Mean nearest-neighbour distance and density of crystals that contain boron

Listed below are the mean nearest-neighbour distance and density of 7 crystals that contain boron, as calculated with r2SCAN in VASP 6.6.1. The column for mean atomic mass comes straight from the formula of each crystal, not from the calculations.

\begin{tabular}{lrrrr}
\hline
crystal & structure & mean atomic mass (u) & mean nearest-neighbour distance (Å) & density (g/cm³) \\
\hline
Na2AlBS4 & I-4 & 26.5 & 2.19 & 2.3 \\
InBSbAs & Pm & 80.6 & 2.36 & 5.8 \\
Zr2AlB6 & R-3m & 30.5 & 2.01 & 5.2 \\
AlB5Sb2N4 & Cm & 31.7 & 1.63 & 3.8 \\
InB4As5 & R3m & 53.3 & 2.12 & 5.3 \\
GaIn4BSb6 & Cm & 105.9 & 2.63 & 5.7 \\
CdGeB4 & Pmmm & 38.0 & 2.07 & 5.9 \\
\hline
\end{tabular}

Of all entries, CdGeB4 has the highest density (5.9 g/cm³) and Na2AlBS4 the lowest (2.3 g/cm³). A higher mean atomic mass usually goes with a higher density in this table, with some exceptions. One exception is GaIn4BSb6: its mean atomic mass is higher than that of CdGeB4 (105.9 u against 38.0 u), yet its density is lower, at 5.7 g/cm³ against 5.9 g/cm³. Although the atoms of GaIn4BSb6 are heavier than those of CdGeB4, GaIn4BSb6 has the lower density. Its volume per atom of 31.0 Å³, compared with 10.8 Å³, explains this fully. For the crystals that contain aluminium, 3 in number, the mean density is 3.8 g/cm³. The rest come to 5.7 g/cm³.